Calculated shear modulus and elastic constant C44 for crystals of space group P3m1

For 13 crystals of space group P3m1 we calculated the shear modulus and elastic constant C44 with PBEsol, using VASP, and the results are collected in the following table.

```
crystal     shear modulus (GPa)  C44 (GPa)
TaNb2CN2                    209      184.2
B3P2N                       154      156.9
Si3GeC2                      54       22.6
ZrSiC2                       52       32.4
TiAlCu                       46       43.3
CuAg                         40       34.1
BaGaGeH                      39       43.6
SrGaSnH                      34       32.8
Mg2Zn2TeS3                   20       15.9
BeCd2Te3                     17       15.3
Mg6TeS5                      16       12.6
BaTiTe3                      16       20.7
Hg2SeS                       15       12.1
```

As a rule of thumb for this table, the shear modulus is higher in crystals whose elastic constant C44 is higher. The tendency does not hold everywhere. Compare BaGaGeH and Si3GeC2: the elastic constant C44 is 43.6 GPa for BaGaGeH and 22.6 GPa for Si3GeC2, while the shear modulus is 39 GPa for BaGaGeH and 54 GPa for Si3GeC2, so the shear modulus of BaGaGeH is lower. The mean shear modulus is 105 GPa for the 3 crystals that contain carbon and 40 GPa for those that do not.